**Band gap on the k-point mesh and net spin moment per atom computed for crystals that contain antimony**

Using VASP 6.6.1 at the PBE+U level, we obtain the band gap on the k-point mesh and net spin moment per atom for 9 crystals that contain antimony. The table below summarizes them. A gap below 0.1 eV counts as zero.

```json
[
  {"crystal": "Sr2FeSb2O8", "structure": "C2/m", "gap on the k-point mesh (eV)": 1.79, "net moment per atom (μB)": 0.000},
  {"crystal": "Ba5V2SbO10", "structure": "Cm", "gap on the k-point mesh (eV)": 1.17, "net moment per atom (μB)": 0.167},
  {"crystal": "VCuSb2O6", "structure": "P2_1/c", "gap on the k-point mesh (eV)": 0.92, "net moment per atom (μB)": 0.000},
  {"crystal": "Fe2CuSb2O8", "structure": "P-1", "gap on the k-point mesh (eV)": 0.70, "net moment per atom (μB)": 0.000},
  {"crystal": "V2Sb2O7", "structure": "Imma", "gap on the k-point mesh (eV)": 0.28, "net moment per atom (μB)": 0.000},
  {"crystal": "Li6Mn5SbO12", "structure": "C2/m", "gap on the k-point mesh (eV)": 0.17, "net moment per atom (μB)": 0.917},
  {"crystal": "Gd10CoSnSb4", "structure": "I422", "gap on the k-point mesh (eV)": 0.00, "net moment per atom (μB)": 4.915},
  {"crystal": "Eu3BiSb5", "structure": "P2_1/m", "gap on the k-point mesh (eV)": 0.00, "net moment per atom (μB)": 2.333},
  {"crystal": "Sr3FeSbO6", "structure": "R-3c", "gap on the k-point mesh (eV)": 0.00, "net moment per atom (μB)": 0.423}
]
```

The net spin moment per atom and the band gap on the k-point mesh largely run against each other: where the net spin moment per atom is larger, the band gap on the k-point mesh is usually smaller. Compare Ba5V2SbO10 with V2Sb2O7. The net spin moment per atom of Ba5V2SbO10 is larger (0.167 μB against 0.000 μB), while its band gap on the k-point mesh is larger (1.17 eV against 0.28 eV).